### Formation energy and effective electron mass of crystals of space group I4_1/amd from calculation

The formation energy and effective electron mass shown in the table for 13 crystals of space group I4_1/amd are not measured but computed, using PBEsol as implemented in the unnamed plane-wave code.

| crystal | formation energy (eV/atom) | electron mass (mₑ) |
|---|---|---|
| Ag2PbO2 | -0.38 | 0.29 |
| ZnAu2O4 | -0.45 | 0.70 |
| Cu2PbO2 | -0.61 | 0.35 |
| HfCdN2 | -0.80 | 0.21 |
| TiSiS4 | -0.86 | 1.19 |
| CaAg2O2 | -1.16 | 0.98 |
| SrAg2O2 | -1.17 | 0.97 |
| BSbO4 | -1.72 | 0.27 |
| TaGaO4 | -2.41 | 1.47 |
| LuAsO4 | -2.41 | 0.41 |
| HfGeO4 | -2.64 | 0.44 |
| ZrO2 | -3.47 | 0.61 |
| HfO2 | -3.53 | 0.59 |

Ag2PbO2 stands out with a formation energy of -0.38 eV/atom, the highest in the table, while the formation energy of HfO2, at -3.53 eV/atom, is the lowest. No clear trend emerges when the effective electron mass is set against the formation energy for the crystals listed here.